Computed elastic constant C12, density, transverse speed of sound and volume per atom for crystals that contain aluminium

For 7 crystals that contain aluminium, the table gives the elastic constant C12, density, transverse speed of sound and volume per atom as calculated with MACE-MPA-0+D3(BJ) in MACE.

```
crystal             C12 (GPa)  density (g/cm³)  transverse speed of sound (km/s)  volume per atom (Å³)
Sc2Al2InN5 (R3m)       149.92              5.3                               5.0                10.348
ScAlB2N4 (P-42m)       200.90              3.5                               5.0                 8.765
HfAl2SnO6 (P4/mmm)     146.28              7.3                               4.1                10.157
Al2GaInP4 (P-4m2)       41.08              3.5                               3.4                21.550
Lu2AlGaO6 (P-6m2)      119.88              7.8                               3.2                11.549
YAlS3 (R32)             72.72              3.4                               3.1                20.571
ScZnAlO4 (R3m)         175.70              4.2                               2.5                11.379
```

A larger volume per atom mostly goes with a lower elastic constant C12. Against this tendency, ScZnAlO4 has a larger volume per atom than HfAl2SnO6 (11.379 Å³ and 10.157 Å³) and still a higher elastic constant C12 (175.70 GPa and 146.28 GPa). Crystals that contain scandium (3 in the table) average 175.51 GPa in elastic constant C12, the others 94.99 GPa.